Formation energy, density and mean nearest-neighbour distance of crystals of space group Amm2

The data set contains 11 crystals of space group Amm2. For each, the formation energy, density and mean nearest-neighbour distance were calculated with r2SCAN, using VASP.

| crystal | formation energy (eV/atom) | density (g/cm³) | mean nearest-neighbour distance (Å) |
|---|---|---|---|
| TaRuW | -0.0767 | 16.2 | 2.68 |
| AgAu2Sb | 0.0515 | 13.1 | 2.83 |
| Cu3Au3Sn2 | 0.0273 | 12.4 | 2.65 |
| Mo6BC3 | 0.1097 | 9.3 | 2.27 |
| Ti3Ta2VN6 | -1.5523 | 9.1 | 2.12 |
| Zr2SnPb3O9 | -2.3841 | 8.2 | 2.10 |
| Ta2NbTl3B2O12 | -2.5069 | 7.9 | 1.85 |
| TiIrSi4 | -0.2409 | 7.0 | 2.50 |
| TlSbF8 | -2.2398 | 5.8 | 1.98 |
| InAgSe2 | -0.4488 | 5.6 | 2.59 |
| MgCdS2O8 | -1.8289 | 3.9 | 1.58 |

The formation energy and the mean nearest-neighbour distance broadly increase together: where the formation energy is higher, the mean nearest-neighbour distance is usually larger. One case that departs from this is Mo6BC3, whose formation energy of 0.1097 eV/atom exceeds the -0.0767 eV/atom of TaRuW, while its mean nearest-neighbour distance of 2.27 Å is smaller than the 2.68 Å of TaRuW. The mean formation energy is -2.2400 eV/atom for the 3 crystals that contain oxygen and -0.5463 eV/atom for the rest of the table.